A comparison of electron affinity, ionisation energy and band gap across sheets that contain selenium

The following table lists 7 sheets that contain selenium together with their electron affinity, ionisation energy and band gap, values that were obtained from r2SCAN+rVV10 calculations carried out in VASP. Before these calculations were carried out, the crystal structures had been relaxed with a different method, r2SCAN+D3(BJ).

<table>
<tr><th>crystal</th><th>form</th><th>electron affinity (eV)</th><th>ionisation energy (eV)</th><th>band gap (eV)</th></tr>
<tr><td>Nb2SeS3Br4</td><td>2 layers</td><td>4.245</td><td>5.779</td><td>1.5</td></tr>
<tr><td>MoSe2</td><td>3 layers</td><td>4.107</td><td>5.249</td><td>1.1</td></tr>
<tr><td>GaSe</td><td>2 layers</td><td>3.682</td><td>5.702</td><td>2.0</td></tr>
<tr><td>Sb2Se3</td><td>3 layers</td><td>4.918</td><td>5.279</td><td>0.4</td></tr>
<tr><td>GeSnSe4</td><td>2 layers</td><td>5.743</td><td>6.066</td><td>0.3</td></tr>
<tr><td>AgSbP2Se6</td><td>single layer</td><td>3.994</td><td>5.609</td><td>1.6</td></tr>
<tr><td>HfSe2</td><td>single layer</td><td>4.932</td><td>5.912</td><td>1.0</td></tr>
</table>

Broadly speaking, the electron affinity falls as the band gap rises in this set, so that crystals with a larger band gap mostly show a smaller electron affinity. The comparison between Nb2SeS3Br4 and MoSe2 does not fit this picture. The band gap of Nb2SeS3Br4 is 1.5 eV, larger than the 1.1 eV of MoSe2, but the electron affinity of Nb2SeS3Br4 is larger, at 4.245 eV compared with 4.107 eV. The largest band gap in the table is found for GaSe, namely 2.0 eV, and the smallest for GeSnSe4, namely 0.3 eV.